**Results for energy above the bulk, mean nearest-neighbour distance and layer spacing of sheets that contain tellurium**

Below, 9 sheets that contain tellurium are listed together with their energy above the bulk, mean nearest-neighbour distance and layer spacing, which were obtained from PBE+D3(BJ) calculations in GPAW 26.7.0.

| crystal | form | energy above the bulk (J/m²) | mean nearest-neighbour distance (Å) | layer spacing (Å) |
|---|---|---|---|---|
| ZrTe2 | 2 layers | 0.60 | 2.885 | 6.59 |
| SrHfTe6 | 2 layers | 0.52 | 3.060 | 12.64 |
| ZrTeSe | 4 layers | 0.52 | 2.747 | 6.34 |
| Ta3TeS5 | 2 layers | 0.51 | 2.469 | 6.27 |
| Hf4Te4SeS3 | 2 layers | 0.45 | 2.662 | 6.31 |
| BiSb3Te3Se3 | 2 layers | 0.44 | 2.915 | 9.80 |
| Sb4AsTe4Br | 2 layers | 0.44 | 2.906 | 10.02 |
| Hf2TeSe2S | 2 layers | 0.43 | 2.638 | 6.30 |
| Al2TeSe | 3 layers | 0.29 | 2.549 | 8.33 |

The smallest mean nearest-neighbour distance was calculated for Ta3TeS5 and the largest for SrHfTe6, with values of 2.469 Å and 3.060 Å respectively. Crystals with a larger mean nearest-neighbour distance tend to have a larger layer spacing as well. One exception is given by ZrTeSe, whose mean nearest-neighbour distance (2.747 Å) is larger than that of Al2TeSe (2.549 Å) while its layer spacing (6.34 Å) is smaller than that of Al2TeSe (8.33 Å). A clear difference in layer spacing is found between ZrTe2 (6.59 Å) and Sb4AsTe4Br (10.02 Å), despite a nearly identical mean nearest-neighbour distance of 2.885 Å and 2.906 Å.